I used GPAW with PBE+D3(BJ) to calculate the effective hole mass, minimum direct gap and density of 6 crystals of three elements, and the table lists the results.

```
crystal         hole mass (mₑ)  minimum direct gap (eV)  density (g/cm³)
Mo4Se7S (P3m1)            1.08                    0.989              6.9
NbSbCl8 (Cmmm)            0.77                    0.826              3.1
Zr3Se2S4 (P-1)            0.50                    1.038              4.6
SnPBr (P3m1)              0.48                    1.118              4.8
GaInS2 (Pm)               0.32                    1.020              4.4
B4PN3 (P-6m2)             0.07                    0.300              2.3
```

Crystals with a larger minimum direct gap mostly have a higher density as well. The tendency does not hold for Zr3Se2S4 and Mo4Se7S. The minimum direct gap is 1.038 eV for Zr3Se2S4 and 0.989 eV for Mo4Se7S, so it is larger for Zr3Se2S4, whereas the density of Zr3Se2S4 (4.6 g/cm³) is lower than that of Mo4Se7S (6.9 g/cm³). Among these crystals, the density reaches its maximum of 6.9 g/cm³ for Mo4Se7S and its minimum of 2.3 g/cm³ for B4PN3.